Net spin moment per atom and surface energy for a set of films with (110) faces

Calculations with PBEsol in GPAW 26.7.0 have given us the net spin moment per atom and surface energy of 17 films with (110) faces, which are set out in the table below.

```
crystal       crystal structure    film  net moment per atom (μB)  surface energy (J/m²)
Fe(110)                     bcc  13.8 Å                       2.2                   2.91
AlFe(110)             CsCl type  10.3 Å                       0.6                   2.21
TiAu2(110)               I4/mmm   7.2 Å                       0.0                   1.42
TiNi2W(110)              P4/mmm   3.7 Å                       0.0                   2.44
MnPtSb(110)        half-Heusler   4.3 Å                       1.4                   1.23
Ni3Pd(110)                 Pmmm   6.2 Å                       0.7                   2.01
BeCo(110)             CsCl type   7.3 Å                       0.3                   3.58
Cs2NiO2(110)             I4/mmm  12.3 Å                       0.4                   0.15
V2MnFe(110)              P4/mmm   6.0 Å                       0.2                   3.07
Mn2CoNi(110)             P4/mmm   6.1 Å                       2.0                   2.44
CoNi(110)                P4/mmm  10.3 Å                       1.2                   2.81
Fe3Ni2(110)                C2/m   3.7 Å                       1.9                   2.77
Mn2ZnAl(110)             P4/mmm   5.8 Å                       1.4                   2.07
Mn2PdPt(110)               Pmmm   6.6 Å                       2.2                   1.63
Mn2AlW(110)             Heusler   8.3 Å                       0.5                   2.91
Ni(110)                     fcc   6.1 Å                       0.7                   2.70
Ti2ZnAg(110)             P4/mmm   6.0 Å                       0.1                   1.78
```

Within this set, the surface energy does not follow the net spin moment per atom in any recognisable way. On average, the net spin moment per atom is 0.0 μB among the 3 crystals that contain titanium, compared with 1.1 μB among the rest of the table.